**Table of minimum direct gap, mean nearest-neighbour distance and formation energy for crystals that contain silicon**

The minimum direct gap, mean nearest-neighbour distance and formation energy given here for 10 crystals that contain silicon came from PBE+D3 calculations run in CP2K 2026.2.

```json
[
  {"crystal": "Si3Pb3N8 (R3)", "minimum direct gap (eV)": 0.4, "mean nearest-neighbour distance (Å)": 1.85, "formation energy (eV/atom)": 0.20},
  {"crystal": "SiSnSe4 (P2)", "minimum direct gap (eV)": 0.9, "mean nearest-neighbour distance (Å)": 2.39, "formation energy (eV/atom)": -0.25},
  {"crystal": "SiGeAs2Cl2 (C2)", "minimum direct gap (eV)": 1.2, "mean nearest-neighbour distance (Å)": 2.18, "formation energy (eV/atom)": -0.19},
  {"crystal": "SiPbC2 (P6_3mc)", "minimum direct gap (eV)": 1.4, "mean nearest-neighbour distance (Å)": 1.98, "formation energy (eV/atom)": 0.86},
  {"crystal": "SiSn3C4 (P-43m)", "minimum direct gap (eV)": 1.9, "mean nearest-neighbour distance (Å)": 2.03, "formation energy (eV/atom)": 0.66},
  {"crystal": "Si3Bi2O9 (P6_3/m)", "minimum direct gap (eV)": 3.2, "mean nearest-neighbour distance (Å)": 1.72, "formation energy (eV/atom)": -2.16},
  {"crystal": "Si3Sb2O9 (P6_3/m)", "minimum direct gap (eV)": 4.0, "mean nearest-neighbour distance (Å)": 1.69, "formation energy (eV/atom)": -2.15},
  {"crystal": "Si3N4 (P6_3/m)", "minimum direct gap (eV)": 4.4, "mean nearest-neighbour distance (Å)": 1.74, "formation energy (eV/atom)": -1.19},
  {"crystal": "Si3As2O9 (P6_3/m)", "minimum direct gap (eV)": 4.9, "mean nearest-neighbour distance (Å)": 1.66, "formation energy (eV/atom)": -2.09},
  {"crystal": "SiO2 (rutile)", "minimum direct gap (eV)": 5.1, "mean nearest-neighbour distance (Å)": 1.77, "formation energy (eV/atom)": -2.67}
]
```

SiO2 came out with the largest minimum direct gap (5.1 eV), while Si3Pb3N8 had the smallest (0.4 eV). A larger mean nearest-neighbour distance tended to go with a smaller minimum direct gap in this table. An example that did not follow was SiO2 against Si3Sb2O9. The mean nearest-neighbour distance was 1.77 Å for SiO2 and 1.69 Å for Si3Sb2O9, yet the minimum direct gap of SiO2 (5.1 eV) was larger than that of Si3Sb2O9 (4.0 eV).